# Table of density, minimum direct gap and lattice parameter a: crystals of space group P4/nmm that contain fluorine

Below are the density, minimum direct gap and lattice parameter a of 6 crystals of space group P4/nmm that contain fluorine, as calculated using LAK in VASP. Mean atomic mass is included for reference. It is set by the formula and is not a calculated quantity.

| crystal | density (g/cm³) | mean atomic mass (u) | minimum direct gap (eV) | a (Å) |
|---|---|---|---|---|
| BaZnAsF | 5.55 | 74.2 | 0.797 | 4.282 |
| BaZnPF | 5.01 | 63.2 | 1.079 | 4.179 |
| BaZnNF | 5.91 | 58.9 | 2.097 | 3.822 |
| PbIF | 6.89 | 117.7 | 2.348 | 4.271 |
| PbClF | 6.96 | 87.2 | 4.035 | 4.148 |
| LaOF | 5.92 | 58.0 | 4.988 | 4.011 |

- The highest density belongs to PbClF (6.96 g/cm³) and the lowest to BaZnPF (5.01 g/cm³).
- There is a general tendency for the density to be higher where the minimum direct gap is larger.
- BaZnPF and BaZnAsF are an exception: the minimum direct gap of BaZnPF is larger (1.079 eV against 0.797 eV), but its density of 5.01 g/cm³ is lower than that of BaZnAsF (5.55 g/cm³).
- Down one group of the periodic table, the density does not follow a single trend: BaZnNF 5.91 g/cm³, BaZnPF 5.01 g/cm³, BaZnAsF 5.55 g/cm³.